This table covers 9 point defects in crystals that contain iridium. For each, it gives the maximum shift of a host atom and outward shift of the neighbours. We calculated them with MACE-MPA-0 in MACE.

| crystal | crystal structure | defect | max. shift of a host atom (Å) | mean outward shift of neighbours (Å) |
|---|---|---|---|---|
| Ir2RuWO8 | Cmm2 | O vacancy (site 2 of 4), cell of 23 atoms | 0.5 | -0.346 |
| Al4CuIr | I422 | Cu vacancy, cell of 23 atoms | 0.1 | -0.058 |
| Al4Co2NiIr | Pmm2 | Co-on-Ni antisite, cell of 32 atoms | 0.0 | -0.016 |
| IrRu5 | R32 | Ru vacancy (next to 3 Ir and 9 Ru), cell of 23 atoms | 0.0 | -0.014 |
| Ir3RuO8 | Cmmm | Ru-on-Ir antisite (site 1 of 2), cell of 24 atoms | 0.0 | -0.006 |
| IrRuO4 | P-42_1m | Ru-on-Ir antisite, cell of 24 atoms | 0.0 | -0.005 |
| Al3Cu3Ir2 | P3m1 | Ir vacancy (next to 6 Al and 5 Cu), cell of 31 atoms | 0.3 | 0.040 |
| Al4CuIrRu2 | Pmmm | Al-on-Ir antisite, cell of 32 atoms | 0.1 | 0.097 |
| Na4IrO4 | I4/m | Ir vacancy, cell of 35 atoms | 0.5 | 0.493 |

The outward shift of the neighbours and the maximum shift of a host atom show no clear relation in this table. The outward shift of the neighbours is largest for the Ir vacancy in Na4IrO4, at 0.493 Å. It is smallest for the O vacancy in Ir2RuWO8, at -0.346 Å.